Calculated mean nearest-neighbour distance and formation energy for crystals that contain chlorine

This table holds calculated mean nearest-neighbour distance and formation energy for 10 crystals that contain chlorine. The calculations used PET-OMat-S+D3(BJ) and were run in UPET. Unlike the other columns, the mean atomic mass follows from the formula alone and needs no calculation. Calculations of this kind do not show whether all of these crystals can be made, and some of them exist only on paper.

```
crystal	structure	mean atomic mass (u)	mean nearest-neighbour distance (Å)	formation energy (eV/atom)
C8NCl4	P-1	19	1.464	0.01
LiAlCl4	P-4m2	29	2.319	-1.60
AlCl3	C2/m	33	2.329	-1.83
MgZnCl4	P2/m	39	2.479	-1.75
Zn2NCl	R3m	45	2.053	-0.40
Sc2PBrCl2	P2/m	45	2.484	-1.63
CdCl2	R-3m	61	2.656	-1.35
CdHgBr2Cl2	P2_1/m	91	2.705	-0.99
Bi4Se3SCl4	Pm	104	2.805	-0.81
HgICl	P-4m2	121	2.692	-0.68
```

In this table, the mean atomic mass and the formation energy show no clear relation. The formation energy is highest for C8NCl4 (0.01 eV/atom) and lowest for AlCl3 (−1.83 eV/atom).